**Calculated gap between filled and empty levels and defect formation energy for point defects in crystals that contain arsenic**

Calculated with r2SCAN in GPAW, the gap between filled and empty levels and defect formation energy of 12 point defects in crystals that contain arsenic are listed here.

| crystal | crystal structure | defect | gap between filled and empty levels (eV) | defect formation energy (eV) |
|---|---|---|---|---|
| BAs | zinc blende | As interstitial, cell of 33 atoms | 0.14 | 8.2 |
| B12AsP | R3m | B-on-P antisite, cell of 56 atoms | 0.00 | 4.6 |
| GaAlAs2 | Cm | Ga vacancy (site 2 of 3), cell of 35 atoms | 0.00 | 3.9 |
| GaInAs2 | R3m | In vacancy, cell of 27 atoms | 0.00 | 3.5 |
| Al12Sb2AsP9 | Cm | P-on-Al antisite (site 8 of 8), cell of 24 atoms | 0.22 | 3.4 |
| Ga3InAs4 | P-43m | As interstitial, cell of 33 atoms | 0.07 | 3.3 |
| Al4SbAsP2 | R3m | As-on-Al antisite (next to 4 P), cell of 32 atoms | 0.21 | 2.8 |
| AlGa4As5 | Cm | As-on-Ga antisite (site 4 of 4), cell of 30 atoms | 0.63 | 2.4 |
| GaAs | R-3m | Ga vacancy, cell of 27 atoms | 0.00 | 1.9 |
| BiAsO4 | P2_1/c | H interstitial, cell of 25 atoms | 1.27 | 0.9 |
| Ga6SbAs5 | Cm | Sb-on-As antisite (site 3 of 5), cell of 24 atoms | 0.51 | 0.6 |
| Al3As2P | Imm2 | As-on-P antisite, cell of 30 atoms | 1.79 | 0.3 |

A higher defect formation energy tends to go with a smaller gap between filled and empty levels, with some exceptions. An exception is the P-on-Al antisite in Al12Sb2AsP9. Its defect formation energy, 3.4 eV, is higher than that of the Ga vacancy in GaAs, 1.9 eV, but its gap between filled and empty levels, 0.22 eV, is larger than the 0.00 eV of the Ga vacancy in GaAs. Gap between filled and empty levels values of 0.14 eV for the As interstitial in BAs and 0.00 eV for the In vacancy in GaInAs2 give another exception: the gap between filled and empty levels of the As interstitial in BAs is larger, although its defect formation energy is higher (8.2 eV against 3.5 eV). The defects carry no charge, and their energies assume exchange of atoms with the pure elements.